### Mean nearest-neighbour distance and refractive index of crystals that contain lanthanum

All values below are calculated results, not measurements: mean nearest-neighbour distance and refractive index of 10 crystals that contain lanthanum, obtained with PBEsol using VASP.

| crystal | structure | mean nearest-neighbour distance (Å) | long-wavelength refractive index |
|---|---|---|---|
| KLaTi2O6 | Amm2 | 2.09 | 2.5 |
| KLaTe2 | R-3m | 3.28 | 2.5 |
| Cs2NaLaBr6 | Fm-3m | 3.10 | 1.8 |
| LaCuSeO | P4/nmm | 2.42 | 2.9 |
| SrLaGaO4 | I4mm | 2.10 | 2.1 |
| Ba2LaPO6 | Fm-3m | 2.04 | 2.1 |
| LaH3O3 | P6_3 | 1.20 | 1.9 |
| Cs2LaAgCl6 | Fm-3m | 2.91 | 1.8 |
| La2MgHfO6 | R-3 | 2.12 | 2.2 |
| LaScAl2O6 | P-3m1 | 1.93 | 2.1 |

Of all entries, KLaTe2 has the largest mean nearest-neighbour distance, at 3.28 Å. LaH3O3 has the smallest, at 1.20 Å. Sorted by mean nearest-neighbour distance, the refractive index values are scattered without a clear pattern.